Volume per atom, width of the top valence band and shortest interatomic distance across a set of crystals of two elements

The table below lists the volume per atom, width of the top valence band and shortest interatomic distance of 15 crystals of two elements. All values were calculated with PBE in the unnamed code.

```
crystal	volume per atom (Å³)	top valence band width (eV)	shortest distance (Å)
BN (zinc blende)	6.0	6.5	1.57
Be2C (Fm-3m)	6.8	5.9	1.87
LiH (rock salt)	8.0	5.4	2.00
MgF2 (rutile)	11.4	0.8	2.02
ZrO2 (P2_1/c)	12.0	0.7	2.06
ZrO2 (P4_2/nmc)	11.6	0.9	2.08
BeSe (zinc blende)	17.4	3.2	2.24
Li2S (antifluorite)	15.5	1.7	2.47
CdSe (wurtzite)	29.8	1.6	2.68
Mg2Ge (antifluorite)	22.1	2.6	2.78
BeBr2 (fluorite)	22.7	2.7	2.81
Na2S (antifluorite)	23.6	0.6	2.84
CdTe (zinc blende)	36.2	1.9	2.87
CaSe (rock salt)	26.4	1.6	2.98
BaS (rock salt)	33.2	1.0	3.21
```

The crystal with the largest shortest interatomic distance is BaS (3.21 Å), and the one with the smallest shortest interatomic distance is BN (1.57 Å). In this table, a larger volume per atom mostly comes with a larger shortest interatomic distance. We should read this as a tendency, since not every pair of crystals follows it.

One exception is given by CdSe and BeBr2, with values of volume per atom of 29.8 Å³ and 22.7 Å³ and values of shortest interatomic distance of 2.68 Å and 2.81 Å. Here the crystal with the larger volume per atom, CdSe, has the smaller shortest interatomic distance. We can split the table into two groups. The 3 crystals that contain sulfur have an average shortest interatomic distance of 2.84 Å, and the other crystals average 2.33 Å.